## Worked example: ionisation energy, band gap and electron affinity of films with (001) faces

Here we look at 7 films with (001) faces. Their ionisation energy, band gap and electron affinity were calculated with PBEsol, using VASP, and are collected in the table. Before these calculations, the structures were relaxed with a different method, r2SCAN.

```
crystal,crystal structure,film,ionisation energy (eV),band gap (eV),electron affinity (eV)
HfSe2(001),P2_1/c,13.2 Å,5.407,0.95,4.5
BiS2(001),C2/m,22.0 Å,5.020,1.11,3.9
Ag4WO4(001),I4/mmm,9.7 Å,5.324,1.40,3.9
InAs(001),Pa-3,3.8 Å,5.353,1.69,3.7
SiGeO4(001),P2/c,9.3 Å,7.376,3.41,4.0
RbF(001),rock salt,14.4 Å,5.751,5.02,0.7
NaBF4(001),Cmcm,3.5 Å,9.084,7.56,1.5
```

Crystals with a higher ionisation energy mostly have a larger band gap as well. Not every pair follows this. Although HfSe2(001) has a higher ionisation energy than Ag4WO4(001) (5.407 eV against 5.324 eV), its band gap is smaller (0.95 eV against 1.40 eV).